The table lists the densities of states near the Fermi level of 10 crystals of space group P-6m2 that contain sulfur, as calculated with PBE in GPAW. The crystal structures had previously been relaxed with rev-vdW-DF2. The mean atomic mass follows from the composition and is therefore not a calculated result.

| crystal | mean atomic mass (u) | DOS within 0.2 eV of the Fermi level (states/eV per atom) |
|---|---|---|
| VMoS4 | 46 | 0.28 |
| NbMoS4 | 53 | 0.43 |
| NbSnS4 | 57 | 0.57 |
| TiReS4 | 60 | 0.71 |
| NbWS4 | 67 | 0.43 |
| NbReS4 | 68 | 0.76 |
| TaWS4 | 82 | 0.39 |
| HgSnS2 | 96 | 0.17 |
| HfReSe2S2 | 98 | 0.40 |
| TaSnTe2S2 | 103 | 0.54 |

The highest density of states near the Fermi level in the table is found for NbReS4 (0.76 states/eV per atom), the lowest for HgSnS2 (0.17 states/eV per atom). In the present data, the density of states near the Fermi level and the mean atomic mass are not related in any evident way. Crystals that contain rhenium, 3 in number, average 0.62 states/eV per atom in density of states near the Fermi level, while the remaining crystals average 0.40 states/eV per atom.